## Minimum direct gaps for a set of crystals of four elements

We report the minimum direct gaps of 9 crystals of four elements, calculated at the PBE+D3 level with VASP 6.6.1. Prior to these calculations, the geometries were relaxed using PBE+D3(BJ). Unlike the other columns, the mean atomic mass comes from the formula alone.

| crystal | minimum direct gap (eV) | mean atomic mass (u) |
|---|---|---|
| CuAuICl (Pmm2) | 0.201 | 106 |
| BiSbTe2Se (R3m) | 0.211 | 133 |
| GeSnSe2S2 (Pm) | 0.381 | 69 |
| CuBiSCl2 (Cmcm) | 0.676 | 75 |
| NaAuICl (Pmm2) | 1.238 | 96 |
| LiInI2Br2 (P2/m) | 1.664 | 89 |
| Ca2SnPbF8 (P4mm) | 3.362 | 47 |
| Sr2SnPbF8 (P4mm) | 3.440 | 54 |
| Ba2SnPbF8 (P4mm) | 3.465 | 63 |

Where the mean atomic mass is higher, the minimum direct gap is usually smaller. This does not hold for NaAuICl and GeSnSe2S2: NaAuICl has the higher mean atomic mass (96 u against 69 u), but its minimum direct gap is larger (1.238 eV against 0.381 eV). Replacing one element by its heavier group neighbour raises minimum direct gap each time: Ca2SnPbF8 3.362 eV, Sr2SnPbF8 3.440 eV, Ba2SnPbF8 3.465 eV.